The table below lists the mean nearest-neighbour distance and minimum direct gap of 9 crystals of three elements, all calculated with PBE+D3(BJ) in GPAW.

```
crystal   structure  mean nearest-neighbour distance (Å)  minimum direct gap (eV)
AlIn2As3      I-4m2                               2.5527                    0.340
W3MoSe12         P4                               2.3531                    0.373
Al2SbP          R3m                               2.4427                    0.467
Cd3SeS2        P3m1                               2.5476                    0.737
NbBr2Cl2         Cm                               2.4405                    0.904
Zn2CdTe3     P6_3mc                               2.6620                    0.923
Al3SbAs2       Imm2                               2.4877                    1.093
Al2TeSe       P-6m2                               2.5470                    1.226
Al2SeS        P-3m1                               2.3840                    2.355
```

The largest mean nearest-neighbour distance belongs to Zn2CdTe3 (2.6620 Å), the smallest to W3MoSe12 (2.3531 Å). Mean nearest-neighbour distance and minimum direct gap show no clear connection in this set of crystals.